Computed lattice parameter a, band gap and density of crystals of the ReO3 type that contain fluorine

I ran PBEsol calculations in GPAW for 7 crystals of the ReO3 type that contain fluorine, and the table gives their lattice parameter a, band gap and density.

```
crystal  a (Å)  band gap (eV)  density (g/cm³)
FeF3      3.88          0.000             3.20
TiF3      3.91          0.000             2.92
ScF3      4.02          6.231             2.60
InF3      4.14          3.850             4.03
LuF3      4.25          6.072             5.00
YF3       4.31          7.366             3.02
LaF3      4.64          6.953             3.26
```

Crystals with a larger band gap mostly have a larger lattice parameter a as well. The tendency does not hold for ScF3 and InF3. With 6.231 eV against 3.850 eV, ScF3 has the larger band gap, but its lattice parameter a, 4.02 Å, is smaller than that of InF3, 4.14 Å. In this set, LaF3 has the largest lattice parameter a and FeF3 the smallest lattice parameter a, with values of 4.64 Å and 3.88 Å. Along ScF3 4.02 Å, YF3 4.31 Å, LaF3 4.64 Å, where one element moves down its group, the lattice parameter a rises step by step.